**Results for crystals of space group C2/m: minimum direct gap, effective electron mass and effective hole mass**

The table lists 9 crystals of space group C2/m with their minimum direct gap, effective electron mass and effective hole mass. We calculated these values with r2SCAN, using VASP 6.6.1. The crystal structures were relaxed beforehand with PBEsol. Whether every crystal here can be made is not settled by such calculations. Some of them are known only on paper.

\begin{tabular}{lrrr}
\hline
crystal & minimum direct gap (eV) & electron mass (mₑ) & hole mass (mₑ) \\
\hline
Sc6GaInN8 & 1.035 & 0.33 & 0.4 \\
YSc6InN8 & 0.769 & 0.31 & 0.4 \\
Bi4PBrO4 & 0.582 & 0.19 & 0.6 \\
YGaInN3 & 1.338 & 0.14 & 0.7 \\
Li2AlGaO4 & 5.848 & 0.48 & 1.2 \\
Li2CdSiO4 & 3.293 & 0.46 & 1.3 \\
GeSn3O8 & 1.574 & 0.21 & 1.5 \\
SiSn3O8 & 2.046 & 0.25 & 1.5 \\
La4Y2O9 & 4.393 & 1.22 & 1.8 \\
\hline
\end{tabular}

In most cases, the crystals with a larger effective hole mass also have a larger minimum direct gap. GeSn3O8 and Li2AlGaO4 form an exception. GeSn3O8 leads in effective hole mass, with 1.5 mₑ against 1.2 mₑ. Its minimum direct gap is smaller nonetheless, with 1.574 eV against 5.848 eV. Li2AlGaO4 has the largest minimum direct gap in the table, at 5.848 eV. Bi4PBrO4 has the smallest, at 0.582 eV. For the 3 crystals that contain indium, the minimum direct gap averages 1.047 eV. For the others, it averages 2.956 eV.